# Minimum direct gaps of crystals that contain tin

The table below lists minimum direct gaps for 11 crystals that contain tin, calculated with LDA in GPAW 26.7.0. All structures had first been relaxed using r2SCAN+D3(BJ). The mean atomic mass column comes from the formulas, not from the calculations.

```
crystal                 mean atomic mass (u)  minimum direct gap (eV)
SnPbI6 (R3)                           135.91                    0.724
Sn3Se5S (P31m)                         87.01                    0.900
Sn2Se3S (Pc)                           84.40                    0.722
SnSe2 (CdI2 type)                      92.22                    0.908
Sn3Se2S4 (C2/m)                        71.37                    0.958
SnS2 (P6_3mc)                          60.94                    1.369
SnH20Se2C8Cl4 (P2_1/c)                 15.28                    2.516
SnF4 (C2/c)                            38.94                    3.208
SnSeS (P2/m)                           76.58                    0.862
SnS2 (Ibam)                            60.94                    1.795
SnS2 (CdI2 type)                       60.94                    1.701
```

The minimum direct gap is largest for SnF4, with 3.208 eV, and smallest for Sn2Se3S, with 0.722 eV. On the whole, the minimum direct gap falls as the mean atomic mass rises: where the mean atomic mass is higher, the minimum direct gap is mostly smaller. The tendency does not hold for SnSe2 and Sn2Se3S. Although SnSe2 has the higher mean atomic mass, 92.22 u compared with 84.40 u, its minimum direct gap of 0.908 eV is larger than the 0.722 eV of Sn2Se3S.